Results for work function and density of states near the Fermi level of films that contain germanium

The table lists the work function and density of states near the Fermi level of 10 films that contain germanium, as calculated with PBE in CP2K. All calculations were performed on structures previously relaxed with PBEsol.

\begin{tabular}{lrrrr}
\hline
crystal & crystal structure & film & work function (eV) & DOS within 0.2 eV of the Fermi level (states/eV per atom) \\
\hline
Pt2Ge(10-10) & P-62m & 17.6 Å & 4.96 & 0.27 \\
SrNi2Ge2(101) & I4/mmm & 7.7 Å & 4.38 & 0.63 \\
Hf3Ge2(100) & P4/mbm & 10.7 Å & 3.95 & 0.79 \\
HfGe2(010) & Cmcm & 7.4 Å & 4.09 & 0.53 \\
NiPtGe2(010) & P2\_1/c & 5.9 Å & 4.73 & 0.39 \\
LaPtGe(110) & I4\_1md & 6.0 Å & 3.44 & 0.69 \\
TiSiGe(001) & P2/c & 9.0 Å & 4.60 & 0.56 \\
Pt2SiGe(100) & Pmn2\_1 & 5.5 Å & 4.73 & 0.44 \\
CoPdGe2(100) & P2\_1 & 14.3 Å & 4.64 & 0.50 \\
Ni2SiGe(100) & Pmn2\_1 & 10.1 Å & 4.79 & 0.38 \\
\hline
\end{tabular}

Where the work function is larger, the density of states near the Fermi level is mostly lower. Against the trend, a larger work function is found for SrNi2Ge2(101) than for HfGe2(010) (4.38 eV and 4.09 eV), whereas the density of states near the Fermi level of SrNi2Ge2(101) is higher: 0.63 states/eV per atom, compared with 0.53 states/eV per atom. The largest work function in the table is found for Pt2Ge(10-10) (4.96 eV), the smallest for LaPtGe(110) (3.44 eV).